Computed density of states near the Fermi level, mean nearest-neighbour distance, surface energy and work function for films that contain titanium

For 8 films that contain titanium, the table gives the density of states near the Fermi level, mean nearest-neighbour distance, surface energy and work function obtained from PBE calculations in GPAW 26.7.0.

| crystal | crystal structure | film | DOS within 0.2 eV of the Fermi level (states/eV per atom) | mean nearest-neighbour distance (Å) | surface energy (J/m²) | work function (eV) |
|---|---|---|---|---|---|---|
| TiVO4(100) | Cmmm | 9.8 Å | 0.34 | 1.873 | 0.57 | 6.0 |
| Ti2CrN3(10-10) | P-3m1 | 7.8 Å | 0.45 | 1.945 | 2.48 | 3.7 |
| Ti2NbN3(010) | Immm | 6.5 Å | 0.43 | 2.075 | 1.25 | 2.9 |
| Ti2NCl(11-20) | P-6m2 | 7.5 Å | 0.80 | 2.165 | 0.91 | 3.3 |
| TiPtSi2(100) | Pmn2_1 | 4.0 Å | 0.57 | 2.469 | 1.11 | 4.6 |
| TiTaSi4(110) | F222 | 8.3 Å | 0.55 | 2.520 | 2.39 | 4.2 |
| TiMoSi2Ge2(110) | F222 | 8.4 Å | 0.58 | 2.531 | 1.86 | 4.2 |
| TiW5(010) | Cmmm | 20.2 Å | 0.59 | 2.713 | 3.17 | 4.9 |

The mean nearest-neighbour distance and the density of states near the Fermi level tend to rise together: crystals with a larger mean nearest-neighbour distance mostly show a higher density of states near the Fermi level. Compare TiTaSi4(110) and Ti2NCl(11-20). Although the mean nearest-neighbour distance of TiTaSi4(110) is larger (2.520 Å against 2.165 Å), its density of states near the Fermi level (0.55 states/eV per atom) is lower than the 0.80 states/eV per atom of Ti2NCl(11-20). The mean nearest-neighbour distance ranges from 1.873 Å for TiVO4(100) to 2.713 Å for TiW5(010).